Computed density and volume per atom for crystals of space group P6_3/mmc

For 13 crystals of space group P6_3/mmc, we calculated the density and volume per atom with revPBE, using VASP, and the results are collected in the table below. The column for mean atomic mass is derived from each formula and does not depend on the calculations.

```
crystal,mean atomic mass (u),density (g/cm³),volume per atom (Å³)
Ca,40,1.5,44.07
SrMg2,45,2.2,34.74
Mn,55,8.3,11.01
Ni,59,8.7,11.15
Cu,64,8.6,12.34
Se,79,5.6,23.31
Y,89,4.4,33.52
Sb,122,7.3,27.80
Re2C,128,18.1,11.78
La,139,6.0,38.61
Hf,178,12.9,23.03
Pt,195,20.4,15.88
Bi,209,10.7,32.33
```

As a rule, though not without exceptions, a larger volume per atom goes along with a lower density in this set. The trend does not hold for Hf and Mn. Although the volume per atom of Hf, 23.03 Å³, is larger than that of Mn, 11.01 Å³, its density is higher, at 12.9 g/cm³ against 8.3 g/cm³.

That Hf is denser than Mn despite its larger volume per atom is explained by the mass of its atoms, which average 178 u against 55 u. Another case that runs against the trend involves Pt and Ni. Although the volume per atom of Pt is larger (15.88 Å³ versus 11.15 Å³), its density (20.4 g/cm³) is higher than that of Ni (8.7 g/cm³). In Pt the mean atomic mass is 195 u, while in Ni it is 59 u. This difference accounts for the greater density of Pt, even though its volume per atom is larger. Of all the entries, Ca reaches the largest volume per atom, 44.07 Å³, whereas Mn shows the smallest, 11.01 Å³.